The table below lists the calculated minimum direct gap and transverse speed of sound of 12 crystals that contain silicon. All values were obtained with r2SCAN in VASP 6.6.1.

```
crystal,minimum direct gap (eV),transverse speed of sound (km/s)
Cu2HgSiTe3S (Cm),0.37,1.967
Cd2SiGeAs4 (I-4),0.56,2.497
Ca2Si (antifluorite),0.78,3.717
SrAlSiH (P3m1),1.50,3.783
Si3Sn (C2/m),0.75,3.855
MgSiP2 (I-42d),1.62,4.101
Si7Ge (I-42m),0.88,4.984
SrSiO3 (cubic perovskite),4.40,5.438
Si2SnC3 (P6_3mc),2.83,5.474
Ge2SiN4 (spinel),2.23,6.056
CaSiO3 (cubic perovskite),5.88,6.360
AlSiCN (P3m1),4.82,6.989
```

The transverse speed of sound and the minimum direct gap largely move together, so a higher transverse speed of sound mostly comes with a larger minimum direct gap. The trend does not hold for Ge2SiN4 and SrSiO3. Although the transverse speed of sound of Ge2SiN4, 6.056 km/s, is higher than that of SrSiO3, 5.438 km/s, its minimum direct gap is smaller, at 2.23 eV against 4.40 eV. The values of the minimum direct gap span from 0.37 eV, found for Cu2HgSiTe3S, to 5.88 eV, found for CaSiO3.